Distance to the site's neighbours, substitution energy and change in volume per atom in tungsten-doped crystals

Here we collect the distance to the site's neighbours, substitution energy and change in volume per atom of 11 tungsten-doped crystals. The values come from calculations with MACE-MPA-0, run in MACE.

```
crystal    crystal structure                     defect  mean distance to neighbours (Å)  substitution energy (eV)  change in volume (%)
Ni                       fcc  W-doped, cell of 27 atoms                             2.51                     −0.27                  1.65
Ti2MoSi2              P4/mbm  W-doped, cell of 30 atoms                             2.57                      0.22                 −0.01
Ti3Ga               P6_3/mmc  W-doped, cell of 24 atoms                             2.86                      0.22                 −1.12
TaMoN2                  P3m1  W-doped, cell of 32 atoms                             2.20                      0.35                 −0.01
Al5Mo                 P6_322  W-doped, cell of 36 atoms                             2.78                      0.53                 −0.05
Ta2GaC              P6_3/mmc  W-doped, cell of 32 atoms                             2.16                      1.02                 −0.63
HfTi3C3N                 R3m  W-doped, cell of 32 atoms                             2.18                      1.11                 −0.12
TaVC2                   R-3m  W-doped, cell of 28 atoms                             2.19                      1.48                 −0.27
ScN                rock salt  W-doped, cell of 32 atoms                             2.16                      2.47                 −2.02
ZrHfTi2N4               Cmmm  W-doped, cell of 32 atoms                             2.19                      3.23                 −1.15
ZrPd7As2              I4/mmm  W-doped, cell of 50 atoms                             2.80                      3.51                 −0.67
```

In most cases, a larger change in volume per atom comes with a lower substitution energy. An exception is W-doped HfTi3C3N. Its change in volume per atom of −0.12 % is larger than the −1.12 % of W-doped Ti3Ga. Its substitution energy of 1.11 eV is higher than the 0.22 eV of W-doped Ti3Ga. The change in volume per atom is largest for W-doped Ni, at 1.65 %. It is smallest for W-doped ScN, at −2.02 %. Only neutral defects are considered. The energies are for atoms exchanged with the pure elements.